## Table of basal-plane product of resistivity and mean free path, bulk modulus and Drude plasma energy for crystals of two elements

For 7 crystals of two elements, the basal-plane product of resistivity and mean free path, bulk modulus and Drude plasma energy listed here were obtained from calculations with PBEsol, carried out in Quantum ESPRESSO.

| crystal | basal-plane product of resistivity and mean free path (×10⁻¹⁶ Ω m²) | bulk modulus (GPa) | Drude plasma energy (eV) |
|---|---|---|---|
| IrRu (WC type) | 5.1 | 371 | 8.2 |
| MoB2 (P6/mmm) | 5.6 | 321 | 8.3 |
| TiNb2 (CdI2 type) | 7.9 | 160 | 5.1 |
| CaPb (P4/mmm) | 11.0 | 38 | 6.3 |
| TaSi2 (I4/mmm) | 11.8 | 192 | 5.7 |
| Hf2Cu (I4/mmm) | 15.1 | 133 | 3.7 |
| BaAl4 (I4/mmm) | 19.4 | 56 | 3.9 |

The highest bulk modulus in the table belongs to IrRu (371 GPa). The lowest is that of CaPb (38 GPa). A tendency is apparent: the basal-plane product of resistivity and mean free path is mostly smaller in those crystals where the bulk modulus is higher. An exception is found in Hf2Cu and CaPb. The bulk modulus of Hf2Cu is higher (133 GPa against 38 GPa), but its basal-plane product of resistivity and mean free path, at 15.1 ×10⁻¹⁶ Ω m², is larger than that of CaPb, at 11.0 ×10⁻¹⁶ Ω m².